# Results for crystals of two elements: minimum direct gaps

Below are calculated values of the minimum direct gaps for 14 crystals of two elements. The method is LDA, and the program is FLEUR. All structures had first been relaxed with HSE06+D3. Unlike the other columns, the mean atomic mass comes from the formula alone.

```
crystal  structure  minimum direct gap (eV)  mean atomic mass (u)
MoS2      P6_3/mmc                     1.73                    53
MoS2           R3m                     1.80                    53
HfS3        P2_1/m                     0.96                    69
SnO           Cmce                     1.70                    67
InS       P6_3/mmc                     0.66                    73
WS2       P6_3/mmc                     1.84                    83
InSe         P-6m2                     0.22                    97
SbSe2         C2/m                     0.73                    93
CS2         rutile                     2.96                    25
HgO           Pnma                     1.61                   108
MoSe2          R3m                     1.58                    85
HgBr        I4/mmm                     2.60                   140
HgI         I4/mmm                     1.92                   164
HgCl        I4/mmm                     3.12                   118
```

The data give no clear trend between the minimum direct gap and the mean atomic mass. The minimum direct gap averages 0.84 eV over the 3 crystals that contain selenium. Over the rest it averages 1.90 eV. Consider HgCl 3.12 eV, HgBr 2.60 eV, HgI 1.92 eV. Only one element changes, going down its group. The minimum direct gap drops each time. Of all crystals in the table, HgCl has the largest minimum direct gap, at 3.12 eV. The smallest minimum direct gap belongs to InSe, at 0.22 eV.